Listed: 9 crystals that contain cobalt, with their maximum atomic spin moment and mean nearest-neighbour distance from PBE calculations in VASP.

| crystal | max. spin moment of an atom (μB) | mean nearest-neighbour distance (Å) |
|---|---|---|
| Zn2Co3Ni3C2 (R-3m) | 0.099 | 2.027 |
| LaCoNiGe2 (P4/nmm) | 0.615 | 2.553 |
| TaCoMo (P3m1) | 1.558 | 2.673 |
| CoNiCu2 (P3m1) | 1.663 | 2.485 |
| CoNiPBr (P3m1) | 1.853 | 2.244 |
| MnCoSb4 (P2/m) | 2.390 | 2.571 |
| Fe5Co4Ni (P4/mmm) | 2.803 | 2.460 |
| Fe2Co3Au3 (Pmmm) | 2.980 | 2.623 |
| Mn5Co3Pt2 (P4/mmm) | 3.737 | 2.543 |

Mean nearest-neighbour distance and maximum atomic spin moment appear unrelated in these data. LaCoNiGe2 and Mn5Co3Pt2 have nearly the same mean nearest-neighbour distance (2.553 Å and 2.543 Å) but clearly different maximum atomic spin moments: 0.615 μB and 3.737 μB.